The table lists Young's modulus, elastic constant C13, Debye temperature and longitudinal speed of sound for 13 crystals of space group P-6m2. All values were calculated with MACE-MPA-0 in MACE.

| crystal | Young's modulus (GPa) | C13 (GPa) | elastic Debye temperature (K) | longitudinal speed of sound (km/s) |
|---|---|---|---|---|
| Rb3K3Bi2 | 9.4 | 4.4 | 93 | 2.114 |
| InAg6Sn | 53.1 | 48.7 | 179 | 3.077 |
| InNiSn2 | 47.4 | 45.2 | 181 | 3.267 |
| CoAg3 | 89.0 | 57.8 | 243 | 3.852 |
| Ni3SnBi | 112.7 | 54.1 | 269 | 4.051 |
| AlCo2Ag | 136.0 | 78.4 | 359 | 5.124 |
| YGaIn2O6 | 127.0 | 91.2 | 395 | 5.949 |
| ZrTaAlC | 223.2 | 90.1 | 434 | 5.723 |
| Ga2CO | 145.0 | 132.7 | 447 | 6.451 |
| Rh6WMo | 387.8 | 197.2 | 464 | 6.293 |
| TaMoC2 | 306.9 | 260.6 | 475 | 6.700 |
| MnFe7 | 244.9 | 109.2 | 492 | 6.136 |
| Zr2TaNbN4 | 395.1 | 191.0 | 599 | 7.365 |

Zr2TaNbN4 has the highest Young's modulus in the table: 395.1 GPa. Rb3K3Bi2 has the lowest: 9.4 GPa. Sorting by Debye temperature roughly sorts by Young's modulus too. The crystals with a higher Debye temperature mostly show a higher Young's modulus. MnFe7 goes against this trend. Its Debye temperature is higher than that of Rh6WMo, 492 K against 464 K. Yet its Young's modulus is lower, 244.9 GPa against 387.8 GPa. Mean Young's modulus: 308.4 GPa for the 3 crystals that contain tantalum, 135.2 GPa for all others.